A look at surface energy and mean nearest-neighbour distance across films with (010) faces

Below you'll find the surface energy and mean nearest-neighbour distance of 7 films with (010) faces. Everything was calculated in LAMMPS at the EAM level.

| crystal | crystal structure | film | surface energy (J/m²) | mean nearest-neighbour distance (Å) |
|---|---|---|---|---|
| TaW2Mo2(010) | Fmm2 | 6.8 Å | 2.3 | 2.7290 |
| ZrNi(010) | Cmcm | 10.0 Å | 2.0 | 2.6256 |
| W4Mo(010) | Fmmm | 6.8 Å | 2.5 | 2.7183 |
| CoNiCu(010) | Imm2 | 7.2 Å | 1.8 | 2.4969 |
| AgW3(010) | Cmmm | 4.4 Å | 2.0 | 2.7090 |
| TaWMo3(010) | Cm | 6.7 Å | 2.2 | 2.7124 |
| Fe3NiPdPt(010) | Amm2 | 5.5 Å | 2.0 | 2.5286 |

Of all the crystals listed, W4Mo(010) comes out with the highest surface energy, 2.5 J/m², while CoNiCu(010) has the lowest, 1.8 J/m². In most cases, a crystal with a larger mean nearest-neighbour distance also has a higher surface energy. It doesn't hold for TaW2Mo2(010) compared with W4Mo(010). Its mean nearest-neighbour distance is larger (2.7290 Å against 2.7183 Å), yet its surface energy, at 2.3 J/m², is lower than that of W4Mo(010), at 2.5 J/m². Of the crystals listed, 3 contain molybdenum. Their surface energy averages 2.3 J/m², against 1.9 J/m² for the remaining ones.